Calculated band gap and volume per atom of crystals of space group Ima2 that contain arsenic

The table lists the band gap and volume per atom of 9 crystals of space group Ima2 that contain arsenic. All values were calculated with PBEsol in VASP.

```
crystal      band gap (eV)  volume per atom (Å³)
Al2AsP                 1.1                21.654
AlGa2InAsP3            1.1                22.046
Ga4AsP2N               0.0                18.180
GaInAsP                0.3                23.996
Al3InSbAs3             0.6                25.655
Al3GaSbAs3             0.5                24.390
AlInSbAs               0.0                28.539
Al3BSbAs3              0.0                21.791
Ga2AsP                 1.0                21.337
```

AlInSbAs has the largest volume per atom in the table, at 28.539 Å³. Ga4AsP2N has the smallest, at 18.180 Å³. No clear link between volume per atom and band gap appears here. Averaged over the 5 crystals that contain phosphorus, the volume per atom is 21.443 Å³. Averaged over all others, it is 25.094 Å³.